**Crystals that contain chlorine and their electronic permittivity and band gap**

The table below lists electronic permittivity and band gap for 11 crystals that contain chlorine, all calculated with PBE+D3(BJ) in Quantum ESPRESSO.

```
crystal,electronic relative permittivity,band gap (eV)
AuCl (P4_2/ncm),5.4,1.851
MgCl2 (Pmma),2.9,4.361
CsCl (rock salt),2.4,4.975
CdCl2 (fluorite),4.4,1.554
AuCl (I4_1/amd),5.6,1.511
ZnCdCl4 (P2/m),3.5,3.670
MgB2Cl8 (P-3m1),2.9,3.482
InSbI3Cl3 (P3),5.1,1.966
Au2BrCl (I-4m2),5.7,1.591
BaCl2 (P-62m),3.3,4.585
BeCl2 (fluorite),4.5,2.010
```

Crystals with a higher electronic permittivity tend to have a smaller band gap. Against the trend, AuCl (P4_2/ncm) combines a higher electronic permittivity than CdCl2 (5.4 versus 4.4) with a larger band gap (1.851 eV versus 1.554 eV).